# Calculated maximum atomic spin moment and change in volume per atom for point defects in crystals that contain titanium

Below are maximum atomic spin moment and change in volume per atom of 9 point defects in crystals that contain titanium. None of the values is measured. They were computed in the unnamed code with r2SCAN+D3(BJ)-ATM.

| crystal | crystal structure | defect | max. spin moment of an atom (μB) | change in volume (%) |
|---|---|---|---|---|
| TiO2 | I4_1/amd | Bi-doped, cell of 30 atoms | 0.1 | 4.82 |
| Hf3TiO8 | P-43m | Y-doped, cell of 48 atoms | 0.0 | 1.80 |
| TiZnO3 | R-3 | Ag-doped, cell of 40 atoms | 0.4 | 1.70 |
| SrTiO3 | I4/mcm | Ru-doped, cell of 40 atoms | 1.3 | 0.17 |
| TiAu2 | I4/mmm | Zn-doped, cell of 27 atoms | 0.5 | −0.45 |
| ZrHf2TiO8 | P-42m | Ta-doped, cell of 48 atoms | 0.3 | −0.45 |
| HfTi3O8 | Immm | V-doped, cell of 36 atoms | 0.8 | −0.47 |
| TiS2 | CdI2 type | V-doped, cell of 27 atoms | 1.0 | −0.90 |
| ZrTiS4 | P-3m1 | V-doped, cell of 24 atoms | 1.1 | −0.97 |

The change in volume per atom and the maximum atomic spin moment tend to move in opposite directions. Crystals with a larger change in volume per atom mostly have a smaller maximum atomic spin moment. Not every pair fits. For Ru-doped SrTiO3, the change in volume per atom is 0.17 %, larger than the −0.47 % of V-doped HfTi3O8. Its maximum atomic spin moment of 1.3 μB is larger than the 0.8 μB of V-doped HfTi3O8. No crystal here exceeds Ru-doped SrTiO3 in maximum atomic spin moment, at 1.3 μB. None falls below Y-doped Hf3TiO8, at 0.0 μB.